Crystals that contain tin, with calculated mean nearest-neighbour distance and density of states near the Fermi level

Calculations with r2SCAN in VASP 6.6.1 gave the mean nearest-neighbour distance and density of states near the Fermi level of the 12 crystals that contain tin listed here. Unlike the other columns, the mean atomic mass was derived from the formula rather than calculated.

```
crystal      structure  mean nearest-neighbour distance (Å)  DOS within 0.2 eV of the Fermi level (states/eV per atom)  mean atomic mass (u)
CuAuSn          I4/mmm                                2.687                                                       0.28                   126
Cu4AuSn             C2                                2.629                                                       0.25                    95
Ta2Ge2SnC        I-4m2                                2.351                                                       0.57                   106
CoNi2Cu3Sn2         Pm                                2.575                                                       0.57                    76
GeSn4C3          P-4m2                                2.270                                                       0.09                    73
SnC               R-3m                                1.888                                                       0.09                    65
SiSn               R3m                                2.558                                                       0.12                    73
Ge5Sn            I-4m2                                2.505                                                       0.02                    80
NiAg2Sn             Pm                                2.636                                                       0.36                    98
MgCu4Sn          F-43m                                2.608                                                       0.14                    66
In4Cu5Sn            Cm                                2.623                                                       0.28                    90
SiSn3C2             Cm                                2.057                                                       0.34                    68
```

The mean nearest-neighbour distance ranged from 1.888 Å for SnC to 2.687 Å for CuAuSn. The table showed a tendency for crystals of larger mean nearest-neighbour distance to have a higher mean atomic mass. Not every crystal followed this tendency. MgCu4Sn, with a mean nearest-neighbour distance of 2.608 Å, had a larger mean nearest-neighbour distance than Ta2Ge2SnC (2.351 Å), yet its mean atomic mass of 66 u was lower than the 106 u of Ta2Ge2SnC.